## Calculated density, mean nearest-neighbour distance and formation energy of crystals that contain antimony

For each of 16 crystals that contain antimony the table gives density, mean nearest-neighbour distance and formation energy from SevenNet-0 calculations run in SevenNet 0.13.0.

| crystal | density (g/cm³) | mean nearest-neighbour distance (Å) | formation energy (eV/atom) |
|---|---|---|---|
| ZrNi2Sb (Heusler) | 8.7 | 2.735 | -0.422 |
| NaTa2Ag3Sb2O12 (R3) | 7.7 | 2.091 | -1.651 |
| In7Cu4Sb (R3m) | 7.3 | 2.769 | 0.001 |
| MnSb (NiAs type) | 7.2 | 2.745 | -0.029 |
| SnSb (rock salt) | 6.7 | 3.102 | -0.010 |
| CsRbSb2O6 (Fm-3m) | 6.5 | 2.242 | -1.345 |
| SbAs (R3m) | 6.1 | 2.760 | -0.006 |
| Sr5Sb3O12 (P-1) | 5.6 | 2.142 | -2.272 |
| In5Sb3As2 (I-4m2) | 5.4 | 2.772 | -0.152 |
| In4Sb3As (R3m) | 5.4 | 2.795 | -0.134 |
| In4Sb2AsP (Pc) | 5.2 | 2.676 | -0.141 |
| Ga3SbAsP (Imm2) | 5.0 | 2.474 | -0.276 |
| Cd3Sb2P4 (P-43m) | 4.8 | 2.679 | 0.186 |
| Al2SbP (P4/mmm) | 4.3 | 2.713 | -0.072 |
| NaSbS2 (C2/c) | 3.4 | 2.594 | -0.684 |
| TaSbS5 (Cmcm) | 3.2 | 2.355 | -0.183 |

The mean nearest-neighbour distance ranges from 2.091 Å for NaTa2Ag3Sb2O12 to 3.102 Å for SnSb. Crystals with a higher formation energy tend to have a larger mean nearest-neighbour distance. An exception: Cd3Sb2P4 has a higher formation energy than In5Sb3As2 (0.186 eV/atom against -0.152 eV/atom), yet its mean nearest-neighbour distance is smaller (2.679 Å against 2.772 Å). SbAs is another exception: its formation energy is higher than that of In4Sb3As (-0.006 eV/atom against -0.134 eV/atom), yet its mean nearest-neighbour distance, 2.760 Å, is smaller than the 2.795 Å of In4Sb3As.